Table of electron affinity, minimum direct gap and ionisation energy for films that contain oxygen

Calculations with TPSS in VASP gave the electron affinity, minimum direct gap and ionisation energy of 13 films that contain oxygen, which are collected in this table. Structural relaxation had been done beforehand with r2SCAN.

```
crystal       crystal structure    film  electron affinity (eV)  minimum direct gap (eV)  ionisation energy (eV)
RbO(100)                   Immm   6.2 Å                   1.072                     0.91                    1.99
CuBiSeO(100)             P4/nmm   3.9 Å                   3.298                     0.57                    3.77
SiGeO4(100)                Cmmm   9.2 Å                   4.936                     2.91                    7.84
Li5AlO4(010)               Pmmn   9.6 Å                   1.398                     3.39                    4.77
SiO2(001)                  C2/c   3.4 Å                   3.298                     5.20                    8.44
CsReO4(001)            I4_1/amd  14.7 Å                   3.074                     4.33                    7.38
ZnO(110)            zinc blende   9.7 Å                   4.601                     1.22                    5.82
ThSO(100)                P4/nmm   7.9 Å                   2.692                     2.29                    4.99
GeSnO4(010)                Cmmm   6.6 Å                   6.114                     1.59                    7.71
GeO2(101)                rutile   9.7 Å                   5.559                     1.84                    7.40
In2O3(0001)                R-3c   4.9 Å                   4.120                     1.32                    5.44
Cs2O(11-20)                R-3m  18.6 Å                   1.048                     1.08                    2.05
NaSbO2(001)                C2/c   6.6 Å                   2.972                     1.91                    4.73
```

Crystals with a higher ionisation energy mostly had a larger electron affinity as well. One counterexample was SiO2(001), whose ionisation energy of 8.44 eV was higher than that of GeO2(101), at 7.40 eV. Its electron affinity, 3.298 eV, was nevertheless smaller than the 5.559 eV found for GeO2(101).